## Single layers and their calculated density of states near the Fermi level and net spin moment per atom

The table below lists the density of states near the Fermi level and net spin moment per atom of 9 single layers, as calculated with PBEsol in FLEUR. It should be mentioned that the crystal structures had been relaxed with PBE before these values were calculated.

<table>
<tr><th>crystal</th><th>DOS within 0.2 eV of the Fermi level (states/eV per atom)</th><th>net moment per atom (μB)</th></tr>
<tr><td>VMoSe4</td><td>0.70</td><td>0.00</td></tr>
<tr><td>VWTe2S2</td><td>0.63</td><td>0.00</td></tr>
<tr><td>PtMoTe4</td><td>0.79</td><td>0.00</td></tr>
<tr><td>ReWMo2Te8</td><td>0.33</td><td>0.05</td></tr>
<tr><td>V2TeSeS2</td><td>0.57</td><td>0.25</td></tr>
<tr><td>TiCl3</td><td>0.77</td><td>0.25</td></tr>
<tr><td>NbCrTe4</td><td>0.46</td><td>0.41</td></tr>
<tr><td>NbCrS4</td><td>0.54</td><td>0.45</td></tr>
<tr><td>FeI2</td><td>1.14</td><td>1.33</td></tr>
</table>

The mean net spin moment per atom is 0.02 μB among the 3 crystals that contain molybdenum and 0.45 μB among the rest. In this table, the density of states near the Fermi level and the net spin moment per atom show no clear relation to each other.